## Mean nearest-neighbour distance and density of states near the Fermi level of crystals that contain carbon

For 15 crystals that contain carbon the mean nearest-neighbour distance and density of states near the Fermi level were computed with GFN1-xTB, using tblite, and the results are listed below. The average atomic mass is just a consequence of the composition, so it is not an output of the calculations.

| crystal | mean nearest-neighbour distance (Å) | mean atomic mass (u) | DOS within 0.2 eV of the Fermi level (states/eV per atom) |
|---|---|---|---|
| NbSi4C5 (I-4m2) | 1.9410 | 27 | 0.456 |
| TaSi4C5 (Imm2) | 1.9334 | 35 | 0.413 |
| ZrSi4Ge2C3 (P3m1) | 2.1350 | 38 | 0.508 |
| GeC (Pmma) | 1.9735 | 42 | 0.117 |
| NbSi3Ge2C2 (Cm) | 2.1009 | 43 | 0.803 |
| SiGe4C3 (P3m1) | 1.9020 | 44 | 0.215 |
| Si2Ge5C3 (R3m) | 2.0986 | 46 | 0.124 |
| Si3Ge2SnC2 (Cmm2) | 2.1092 | 47 | 0.266 |
| TaSi4Ge2C3 (P3m1) | 2.0725 | 47 | 0.402 |
| Si4Ge4SnC (Imm2) | 2.3312 | 53 | 0.100 |
| Ge3C (P2_1/m) | 2.1418 | 57 | 0.266 |
| Si3Ge2PbC2 (Cm) | 2.0903 | 58 | 0.164 |
| TaSi4Ge4C (Imm2) | 2.2901 | 60 | 0.564 |
| TaSi3Ge3C (Pmm2) | 2.2365 | 62 | 0.584 |
| Ge7C (Amm2) | 2.2974 | 65 | 0.125 |

Crystals with a larger mean nearest-neighbour distance tend to have a higher mean atomic mass as well, though this is a tendency rather than a strict rule. ZrSi4Ge2C3 and TaSi4Ge2C3 are a case where the trend breaks. Although ZrSi4Ge2C3 has the larger mean nearest-neighbour distance, at 2.1350 Å versus 2.0725 Å, its mean atomic mass is lower, at 38 u versus 47 u. Si3Ge2SnC2 and Si3Ge2PbC2 are another exception: Si3Ge2SnC2 has the larger mean nearest-neighbour distance of the two (2.1092 Å against 2.0903 Å), yet its mean atomic mass is lower, at 47 u compared with 58 u for Si3Ge2PbC2. At the top end of the mean nearest-neighbour distance column sits Si4Ge4SnC with 2.3312 Å. At the bottom end sits SiGe4C3 with 1.9020 Å.